### A table of point defects in crystals that contain indium and their distance to the site's neighbours and change in volume per atom

Below you will find 11 point defects in crystals that contain indium, each with its distance to the site's neighbours and change in volume per atom. These numbers were calculated, not measured: the method is GFN1-xTB, and the program is tblite 0.8.0.

```
crystal      crystal structure                      defect  mean distance to neighbours (Å)  change in volume (%)
InAs                  wurtzite                      25% Si                           2.4432                 -6.92
Al5In2P7                   R3m  Ge-doped, cell of 42 atoms                           2.4579                 -0.13
Ga4InAs5                   R3m  Mg-doped, cell of 40 atoms                           2.4777                 -0.55
Ga5InP6                   P3m1                    6.67% Zn                           2.5456                  0.57
Ga3In3As4P2                 Pm  Si-doped, cell of 24 atoms                           2.5547                  0.14
Al5InP6                     Cm  Sn-doped, cell of 24 atoms                           2.6399                 -0.92
In5As2P2N                  R3m                      25% Se                           2.6609                  1.61
AlGaIn3P5                  R3m                    16.7% Pb                           2.7118                  1.75
InP                  rock salt  As-doped, cell of 54 atoms                           2.7568                 -0.22
AlIn5P6                  P-4m2  Te-doped, cell of 24 atoms                           2.8473                  3.13
In5As4P                    I-4                    8.33% Te                           2.8527                  2.50
```

The largest distance to the site's neighbours belongs to In5As4P with 8.33% Te (2.8527 Å), and the smallest to InAs with 25% Si (2.4432 Å). There is a tendency here: a larger change in volume per atom usually goes along with a larger distance to the site's neighbours. Here is one case that does not fit: the change in volume per atom is -0.13 % for Ge-doped Al5In2P7 and -0.92 % for Sn-doped Al5InP6, while the distance to the site's neighbours is 2.4579 Å for Ge-doped Al5In2P7 and 2.6399 Å for Sn-doped Al5InP6, so Ge-doped Al5In2P7 has the smaller distance to the site's neighbours of the two.